The table below lists the maximum zone-centre phonon frequency without LO shift, elastic constant C33, Poisson's ratio and bulk modulus of 10 crystals of space group R3m, all calculated with optB88-vdW in CP2K.

```
crystal     max. phonon at Γ, no LO shift (cm⁻¹)  C33 (GPa)  Poisson's ratio  bulk modulus (GPa)
Al2SbAs                                   345.88      116.6             0.24                  56
InBSb2                                    487.00      109.5             0.30                  48
ReTeS                                     359.75       61.2             0.31                  46
ReSeS                                     351.76       54.3             0.30                  42
GeSb2Te2S2                                227.11       51.9             0.29                  40
LiAgCl2                                   357.91       47.9             0.42                  25
BiSbTeSe2                                 172.25       39.5             0.25                  34
InSnPBr                                   194.72       38.3             0.31                  29
SnBiSbTe4                                 151.03       37.6             0.24                  31
InSe                                      215.16       33.1             0.28                  26
```

As a rule of thumb, a higher maximum zone-centre phonon frequency without LO shift goes with a higher elastic constant C33 in this table, with some exceptions. ReTeS and Al2SbAs go against this. Although ReTeS has the higher maximum zone-centre phonon frequency without LO shift of the two (359.75 cm⁻¹ and 345.88 cm⁻¹), its elastic constant C33 of 61.2 GPa is lower than the 116.6 GPa of Al2SbAs. The same kind of exception appears with InSe and BiSbTeSe2. Here InSe is the one with the higher maximum zone-centre phonon frequency without LO shift, 215.16 cm⁻¹ as opposed to 172.25 cm⁻¹, yet the elastic constant C33 of InSe, 33.1 GPa, is lower than the 39.5 GPa found for BiSbTeSe2. Of the crystals in the table, 4 contain tellurium. Their mean maximum zone-centre phonon frequency without LO shift is 227.53 cm⁻¹, while that of the others is 325.40 cm⁻¹.